The table below lists the volume per atom, density and band gap of 10 crystals of two elements, calculated with PBE+D3(BJ) in the unnamed code.

\begin{tabular}{lrrrr}
\hline
crystal & structure & volume per atom (Å³) & density (g/cm³) & band gap (eV) \\
\hline
WC & WC type & 10.3 & 15.7 & 0.00 \\
CaF4 & Im-3m & 15.4 & 2.5 & 0.00 \\
SnO & CsCl type & 14.9 & 7.5 & 0.00 \\
AlNi & CsCl type & 11.7 & 6.1 & 0.00 \\
C4F & R-3m & 7.7 & 2.9 & 0.00 \\
NaCl & CsCl type & 20.3 & 2.4 & 4.19 \\
BN & P-6m2 & 9.0 & 2.3 & 4.36 \\
SiO2 & Ibam & 13.0 & 2.6 & 4.82 \\
KCl & rock salt & 30.7 & 2.0 & 5.20 \\
LiCl & rock salt & 16.0 & 2.2 & 6.66 \\
\hline
\end{tabular}

- A mean band gap of 5.35 eV is found for the 3 crystals that contain chlorine, compared with 1.31 eV for the remainder.
- Crystals with a larger band gap tend to have a lower density, although the trend is not strict.
- Compare SiO2 with NaCl. The band gap is 4.82 eV for SiO2 and 4.19 eV for NaCl, so it is larger for SiO2, yet the density of SiO2, 2.6 g/cm³, is higher than the 2.4 g/cm³ of NaCl.